# Effective electron mass and mean nearest-neighbour distance computed for crystals that contain zirconium

This file covers 6 crystals that contain zirconium. Their effective electron mass and mean nearest-neighbour distance are results of calculations with PBE+rVV10L in VASP 6.6.1, not measured values.

```
crystal,structure,electron mass (mₑ),mean nearest-neighbour distance (Å)
ZrHfSiGeO8,I-4m2,1.5,1.7698
ZrPbBr2O2,P4mm,1.3,2.5089
SrZrBr2O2,P4mm,1.0,2.5033
ZrO2,fluorite,0.8,2.2106
ZrCdBr2O2,P4mm,0.4,2.4470
Zr3GeO8,C2/m,0.6,1.9982
```

The values of the mean nearest-neighbour distance and of the effective electron mass appear unrelated across these crystals. Values of the effective electron mass lie between 0.4 mₑ, for ZrCdBr2O2, and 1.5 mₑ, for ZrHfSiGeO8.